**Table of density of states near the Fermi level, lattice parameter a and density for crystals of space group I4/mmm that contain palladium**

The table below lists density of states near the Fermi level, lattice parameter a and density for 9 crystals of space group I4/mmm that contain palladium, calculated with optB88-vdW in CP2K. The mean atomic masses were worked out from the formulas alone.

| crystal | DOS within 0.2 eV of the Fermi level (states/eV per atom) | mean atomic mass (u) | a (Å) | density (g/cm³) |
|---|---|---|---|---|
| CaPd2P2 | 0.380 | 62.97 | 4.197 | 6.107 |
| SrPd2P2 | 0.388 | 72.48 | 4.298 | 6.633 |
| SrPd2As2 | 0.416 | 90.06 | 4.465 | 7.193 |
| Zr2Pd | 0.724 | 96.29 | 3.355 | 7.882 |
| LaPd2Ge2 | 0.547 | 99.40 | 4.455 | 8.155 |
| Pd3Sn | 0.378 | 109.49 | 4.177 | 10.758 |
| Hf2Pd | 0.640 | 154.47 | 3.282 | 13.171 |
| TaPd3 | 0.382 | 125.05 | 3.929 | 13.372 |
| PdPt2 | 2.007 | 165.53 | 2.811 | 17.511 |

There is a tendency for the mean atomic mass to go down as the lattice parameter a goes up, with some exceptions. Compare SrPd2As2 and CaPd2P2: lattice parameter a 4.465 Å and 4.197 Å, mean atomic mass 90.06 u and 62.97 u. Here the crystal with the larger lattice parameter a has the higher mean atomic mass, against the trend. The largest lattice parameter a in the table belongs to SrPd2As2 (4.465 Å), the smallest to PdPt2 (2.811 Å). CaPd2P2 and Pd3Sn have nearly the same lattice parameter a (4.197 Å and 4.177 Å), but their mean atomic masses differ clearly, 62.97 u against 109.49 u.